## Calculated change in volume per atom, distance to the site's neighbours and maximum gap near the Fermi level for point defects in crystals that contain aluminium

The table below lists the change in volume per atom, distance to the site's neighbours and maximum gap near the Fermi level of 13 point defects in crystals that contain aluminium. All values were calculated with PBEsol in VASP.

| crystal | crystal structure | defect | change in volume (%) | mean distance to neighbours (Å) | max. gap near the Fermi level (eV) |
|---|---|---|---|---|---|
| AlN | wurtzite | 5.56% Zn | 0.8 | 2.003 | 3.7 |
| AlGa3O6 | Cm | Si-doped, cell of 30 atoms | 0.8 | 1.666 | 2.6 |
| Al2GaInO6 | Cm | Ge-doped, cell of 30 atoms | 2.4 | 2.060 | 2.0 |
| AlP | wurtzite | Sb-doped, cell of 36 atoms | 2.0 | 2.584 | 1.6 |
| Al2AsP | P3m1 | In-doped, cell of 36 atoms | 1.1 | 2.561 | 1.5 |
| Al4As3P | Pmm2 | Ge-doped, cell of 32 atoms | 0.3 | 2.446 | 0.9 |
| Al2CS | R3m | 25% As | 2.3 | 2.390 | 0.9 |
| Al4GaInAs6 | C222 | S-doped, cell of 24 atoms | -0.5 | 2.462 | 0.8 |
| Al3InSbP3 | Pmm2 | Sn-doped, cell of 32 atoms | 0.1 | 2.560 | 0.6 |
| Al2Ga3As4P | R3m | 6.25% S | -0.3 | 2.461 | 0.5 |
| Al3GaSb4 | R3m | 8.33% Zn | -0.5 | 2.608 | 0.5 |
| Al2SbAs | P-4m2 | 12.5% Sn | 0.1 | 2.614 | 0.4 |
| Al2GaIn2Sb5 | Cm | 16.7% Hg | -0.4 | 2.765 | 0.2 |

As a rule, crystals with a larger distance to the site's neighbours have a smaller maximum gap near the Fermi level, though the tendency is not strict. Compare Sb-doped AlP with Al2Ga3As4P with 6.25% S: the distance to the site's neighbours of Sb-doped AlP is larger (2.584 Å against 2.461 Å), while its maximum gap near the Fermi level is larger (1.6 eV against 0.5 eV). This runs against the tendency.

The same departure from the tendency also appears for In-doped Al2AsP and S-doped Al4GaInAs6: the distance to the site's neighbours of In-doped Al2AsP is larger (2.561 Å versus 2.462 Å), but its maximum gap near the Fermi level is larger, at 1.5 eV compared with 0.8 eV. A mean distance to the site's neighbours of 2.637 Å is found for the 4 crystals that contain antimony, against 2.293 Å for all other crystals in the table. The largest distance to the site's neighbours in the table belongs to Al2GaIn2Sb5 with 16.7% Hg (2.765 Å). The smallest distance to the site's neighbours belongs to Si-doped AlGa3O6 (1.666 Å).